## Mean nearest-neighbour distance and surface energy of films that contain cadmium

The following table contains calculated values of the mean nearest-neighbour distance and surface energy for 14 films that contain cadmium. The calculations were carried out in SevenNet with SevenNet-l3i5.

```
crystal               crystal structure    film  mean nearest-neighbour distance (Å)  surface energy (J/m²)
CdHgTeS(11-20)                     P3m1   4.4 Å                               2.5589                   0.06
ZnCdTe2(11-20)                     P3m1   6.7 Å                               2.6836                   0.16
MgZn2Cd2Te5(010)                   Imm2   4.5 Å                               2.6770                   0.17
Cd3Te2Se(010)                      Imm2  20.2 Å                               2.7429                   0.19
Cd2PCl(11-20)                       R3m  10.8 Å                               2.4815                   0.20
Cd3TeSeS(010)                        Cm   8.8 Å                               2.5937                   0.24
MgCdS2(110)                      P4/mmm  10.6 Å                               2.6265                   0.25
Mg3Cd3Te2SeS3(10-10)               P31m  19.5 Å                               2.5431                   0.26
ZnCdTeSe(11-20)                     R3m   6.6 Å                               2.5434                   0.27
Cd5Se2S3(11-20)                     R3m   8.4 Å                               2.5383                   0.30
MnCdS2(100)                      Pmn2_1   6.1 Å                               2.3953                   0.34
MgCd3Se3S(11-20)                    R3m   6.4 Å                               2.5565                   0.37
Zn2CdO3(100)                     Cmc2_1  10.2 Å                               1.9914                   0.84
MgZnCdO3(11-20)                    P3m1   9.4 Å                               2.0536                   1.22
```

In this set, the mean nearest-neighbour distance is largest for Cd3Te2Se(010) and smallest for Zn2CdO3(100), with values of 2.7429 Å and 1.9914 Å. Crystals with a larger mean nearest-neighbour distance mostly have a lower surface energy. An exception is found in MgCd3Se3S(11-20) and Cd2PCl(11-20): MgCd3Se3S(11-20) has the larger mean nearest-neighbour distance of the two (2.5565 Å against 2.4815 Å), yet its surface energy is higher than that of Cd2PCl(11-20) (0.37 J/m² against 0.20 J/m²).